**Computed values for films that contain oxygen: electron affinity, ionisation energy and band gap**

The table lists the electron affinity, ionisation energy and band gap of 10 films that contain oxygen. The values were calculated with HSE06 in VASP. The calculations used structures relaxed beforehand with PBE.

| crystal | crystal structure | film | electron affinity (eV) | ionisation energy (eV) | band gap (eV) |
|---|---|---|---|---|---|
| Cs2O(11-20) | R-3m | 10.7 Å | 1.353 | 2.71 | 1.36 |
| SrO(001) | rock salt | 13.0 Å | 1.133 | 4.55 | 3.42 |
| CaLaAlO4(100) | I4mm | 5.6 Å | 1.756 | 4.81 | 3.06 |
| Mg2ZnO3(001) | Immm | 18.1 Å | 2.585 | 5.47 | 2.89 |
| MgO(001) | rock salt | 4.2 Å | 1.690 | 6.37 | 4.68 |
| CdO(110) | zinc blende | 10.9 Å | 5.098 | 6.60 | 1.50 |
| SrZrO3(100) | Pnma | 11.8 Å | 1.671 | 6.82 | 5.15 |
| HfTiO4(010) | P2_1/m | 5.5 Å | 3.194 | 8.50 | 5.30 |
| TiO2(010) | Pnma | 3.8 Å | 3.735 | 8.90 | 5.17 |
| VAlO4(100) | I-4m2 | 7.4 Å | 6.398 | 9.13 | 2.73 |

Among these crystals, the ionisation energy is highest for VAlO4(100) and lowest for Cs2O(11-20). The values are 9.13 eV and 2.71 eV. Crystals with a higher ionisation energy mostly have a larger electron affinity as well. Compare SrZrO3(100) and Mg2ZnO3(001). The ionisation energy is 6.82 eV for SrZrO3(100) and 5.47 eV for Mg2ZnO3(001). The electron affinity is 1.671 eV for SrZrO3(100) and 2.585 eV for Mg2ZnO3(001). So SrZrO3(100) has the higher ionisation energy but the smaller electron affinity.